# Calculated effective hole mass, mean nearest-neighbour distance and minimum direct gap for crystals of space group C2/m

The values in the following table are the effective hole mass, mean nearest-neighbour distance and minimum direct gap of 14 crystals of space group C2/m. I obtained them from PBE calculations carried out in VASP.

```
crystal,hole mass (mₑ),mean nearest-neighbour distance (Å),minimum direct gap (eV)
Ca4SeCI2,2.0,2.7798,0.97
TiZnTl2S4,0.6,2.5905,0.47
NaPSe2,1.5,2.4708,0.86
Y9Sc2InN12,0.4,2.3803,1.06
Sc5In2N7,0.5,2.2479,0.96
YSc2Al2N5,0.4,2.1426,1.54
Mg5SnO6,1.5,2.1335,1.33
LiAu7O4,0.3,2.0101,0.38
Ti3Bi4O12,1.7,2.0005,2.45
GeSn3O8,1.5,1.9903,0.61
Mg2GeSn2O8,2.7,1.9823,2.21
MgHfO3,3.0,1.9662,3.91
MgV2O6,3.2,1.7488,2.59
Zn2P2O7,1.4,1.6329,4.11
```

The mean nearest-neighbour distance ranges from 1.6329 Å for Zn2P2O7 to 2.7798 Å for Ca4SeCI2. On the whole, the mean nearest-neighbour distance is smaller where the minimum direct gap is larger. The tendency does not hold for Ca4SeCI2 and LiAu7O4: with 0.97 eV the minimum direct gap of Ca4SeCI2 is larger than the 0.38 eV of LiAu7O4, while the mean nearest-neighbour distance of Ca4SeCI2, 2.7798 Å, is larger than that of LiAu7O4, 2.0101 Å.